# Calculated density of states near the Fermi level and work function for films that contain nitrogen

Calculated with PBE in SIESTA, the density of states near the Fermi level and work function of 21 films that contain nitrogen are collected in the table below. Before these calculations, all structures had been relaxed with PBEsol.

| crystal | crystal structure | film | DOS within 0.2 eV of the Fermi level (states/eV per atom) | work function (eV) |
|---|---|---|---|---|
| ZrTi2N3(110) | I4/mmm | 4.4 Å | 0.400 | 1.96 |
| ZrHfTi2N4(100) | I4/mmm | 6.6 Å | 0.415 | 2.30 |
| TiNbN2(001) | I4_1/amd | 4.3 Å | 0.589 | 2.52 |
| Zr2N(100) | rutile | 5.4 Å | 1.289 | 2.57 |
| ZrHfCN(110) | P4/mmm | 6.9 Å | 0.249 | 2.65 |
| ZrTiVN3(11-20) | P3m1 | 9.1 Å | 0.485 | 2.71 |
| HfTi2V2N5(001) | Immm | 15.0 Å | 0.592 | 2.76 |
| ZrHf3CN(010) | Amm2 | 11.3 Å | 0.726 | 2.76 |
| TiNbCN(110) | P4/mmm | 4.3 Å | 0.360 | 2.81 |
| Hf3C2N(100) | C2/m | 6.8 Å | 0.192 | 2.82 |
| TaNb2CN2(010) | Imm2 | 4.4 Å | 0.359 | 2.89 |
| YSc2N3(110) | I4/mmm | 9.3 Å | 0.015 | 2.92 |
| Ti4CN(100) | I-4m2 | 6.2 Å | 0.730 | 2.98 |
| Hf2NbN3(001) | Immm | 19.0 Å | 0.412 | 3.06 |
| Zr2NbN3(10-10) | P-3m1 | 11.0 Å | 0.446 | 3.21 |
| Ti2CN(010) | C2/m | 7.5 Å | 0.363 | 3.24 |
| ZrTaN(100) | P4/nmm | 7.7 Å | 0.815 | 3.34 |
| TaN(10-10) | P-62m | 15.0 Å | 0.343 | 3.38 |
| HfMoN2(11-20) | P-6m2 | 4.4 Å | 0.668 | 3.48 |
| AlWN2(11-20) | P3m1 | 7.4 Å | 0.174 | 3.48 |
| NbMoN2(11-20) | P-6m2 | 8.8 Å | 0.380 | 3.81 |

In this table, the density of states near the Fermi level and the work function show no clear relation. The work function ranges from 1.96 eV for ZrTi2N3(110) to 3.81 eV for NbMoN2(11-20).